Table of maximum zone-centre phonon frequency without LO shift, minimum optical phonon frequency and elastic constant C11 for crystals that contain niobium

So far I have finished 9 crystals that contain niobium. The table shows their maximum zone-centre phonon frequency without LO shift, minimum optical phonon frequency and elastic constant C11, all calculated with MACE-MPA-0 in MACE.

| crystal | max. phonon at Γ, no LO shift (cm⁻¹) | min. optical phonon at Γ (cm⁻¹) | C11 (GPa) |
|---|---|---|---|
| TiNbRu4 (F-43m) | 313.1 | -69.7 | 268.2 |
| TiNbS4 (P-4m2) | 252.2 | 51.2 | 128.2 |
| TiNb3O8 (P-43m) | 615.6 | 87.0 | 319.8 |
| Nb3Ni4 (I4/mmm) | 204.0 | 88.5 | 182.1 |
| Hf2TiNbO8 (P-42m) | 675.5 | 89.8 | 314.2 |
| Nb2P3 (P-6m2) | 478.2 | 108.6 | 223.3 |
| Ti4NbRu5 (P4/m) | 300.1 | 118.1 | 333.9 |
| Nb3Mo (Fm-3m) | 229.5 | 174.6 | 347.5 |
| NbVC2 (P4/mmm) | 567.7 | 178.2 | 521.8 |

Of the crystals in the table, NbVC2 has the highest minimum optical phonon frequency (178.2 cm⁻¹) and TiNbRu4 the lowest minimum optical phonon frequency (-69.7 cm⁻¹). As far as I can see, the minimum optical phonon frequency tends to follow the elastic constant C11: where the elastic constant C11 is higher, the minimum optical phonon frequency is usually higher too. The trend does not hold for TiNb3O8 and Nb2P3. Although the elastic constant C11 of TiNb3O8 is higher (319.8 GPa compared with 223.3 GPa), its minimum optical phonon frequency of 87.0 cm⁻¹ is lower than the 108.6 cm⁻¹ of Nb2P3. I have written imaginary phonon frequencies as negative numbers in this table, so any negative value marks a structure that is not stable in this form.